The table lists the mean nearest-neighbour distance, ionisation energy and surface energy of 9 films that contain silicon, calculated with PBE in VASP 6.6.1.

| crystal | crystal structure | film | mean nearest-neighbour distance (Å) | ionisation energy (eV) | surface energy (J/m²) |
|---|---|---|---|---|---|
| MgSiO3(100) | C2/m | 6.3 Å | 1.7253 | 7.71 | 0.108 |
| SnSiO4(110) | I4_1/amd | 4.6 Å | 1.7502 | 7.89 | 0.936 |
| SiO2(110) | rutile | 15.0 Å | 1.7513 | 7.90 | 1.092 |
| ZnSiN2(11-20) | P3m1 | 9.2 Å | 1.7739 | 5.13 | 0.870 |
| TiSiO4(100) | Cmmm | 9.4 Å | 1.7912 | 7.44 | 0.701 |
| TiSiC2(11-20) | P6_3mc | 4.8 Å | 1.8730 | 4.17 | 1.952 |
| BaSiN2(001) | Cmce | 11.5 Å | 1.9788 | 3.14 | 1.254 |
| ZnSiP2(11-20) | P3m1 | 7.6 Å | 2.2354 | 5.16 | 0.454 |
| HfPtSi(110) | half-Heusler | 10.8 Å | 2.5635 | 4.09 | 2.059 |

Of all entries, the mean nearest-neighbour distance is largest for HfPtSi(110), at 2.5635 Å, and smallest for MgSiO3(100), at 1.7253 Å. Where the ionisation energy is higher, the mean nearest-neighbour distance is usually smaller. Compare SiO2(110) and MgSiO3(100): ionisation energy 7.90 eV and 7.71 eV, mean nearest-neighbour distance 1.7513 Å and 1.7253 Å. Despite the higher ionisation energy, SiO2(110) has the larger mean nearest-neighbour distance. ZnSiP2(11-20) and TiSiC2(11-20) also depart from the trend. The ionisation energy of ZnSiP2(11-20) is higher, 5.16 eV compared with 4.17 eV, but its mean nearest-neighbour distance of 2.2354 Å is larger than the 1.8730 Å of TiSiC2(11-20). TiSiC2(11-20) and HfPtSi(110) are close in ionisation energy, at 4.17 eV and 4.09 eV, yet their mean nearest-neighbour distance differs markedly, 1.8730 Å for TiSiC2(11-20) and 2.5635 Å for HfPtSi(110).